# Fermi velocity, elastic constant C44 and elastic constant C11 across a set of crystals that contain silver

Below are the Fermi velocity, elastic constant C44 and elastic constant C11 of 21 crystals that contain silver. All values were calculated with PBEsol using VASP.

| crystal | mean Fermi velocity (×10⁵ m/s) | C44 (GPa) | C11 (GPa) |
|---|---|---|---|
| AgMo3 (Cu3Au type) | 6.3 | 162.1 | 303.89 |
| AgRu3 (Cu3Au type) | 3.5 | 144.0 | 387.65 |
| AgIr3 (P4/mmm) | 5.1 | 131.4 | 556.57 |
| Al2CoAg (Heusler) | 5.3 | 81.6 | 175.27 |
| AlCu2Ag (F-43m) | 12.5 | 81.3 | 137.62 |
| ZnAgPt2 (P4/mmm) | 9.3 | 81.3 | 252.74 |
| HfInAg2 (Heusler) | 7.1 | 69.7 | 133.68 |
| GaCu2Ag (F-43m) | 12.1 | 65.9 | 131.41 |
| LiAlAg2 (Heusler) | 12.2 | 63.5 | 108.74 |
| LiAgPtSn (F-43m) | 10.4 | 59.8 | 117.15 |
| CuAgRhIr (P3m1) | 3.8 | 51.4 | 386.59 |
| InCu2Ag (F-43m) | 12.9 | 47.8 | 116.02 |
| Li2InAg (Heusler) | 11.0 | 43.1 | 53.18 |
| LiGa2Ag (Heusler) | 11.7 | 42.0 | 68.09 |
| Cu2AgGe (Heusler) | 10.0 | 30.8 | 125.19 |
| AgAuSn2 (P-3m1) | 10.5 | 30.3 | 100.99 |
| MgAgSn (half-Heusler) | 10.0 | 29.7 | 89.26 |
| SrAgO2 (P4/mmm) | 8.2 | 28.2 | 280.93 |
| CdAg2Au (P-3m1) | 11.4 | 27.3 | 156.45 |
| CuAgPdBi (F-43m) | 7.9 | 22.6 | 109.17 |
| Ni2AgGe (Heusler) | 5.7 | 17.4 | 180.65 |

The Fermi velocity ranges from 3.5 ×10⁵ m/s for AgRu3 up to 12.9 ×10⁵ m/s for InCu2Ag. Where the Fermi velocity is higher, the elastic constant C11 is usually lower. The trend does not hold for AlCu2Ag compared with MgAgSn. With 12.5 ×10⁵ m/s against 10.0 ×10⁵ m/s, AlCu2Ag has the higher Fermi velocity, but its elastic constant C11 of 137.62 GPa is higher than that of MgAgSn, which is 89.26 GPa.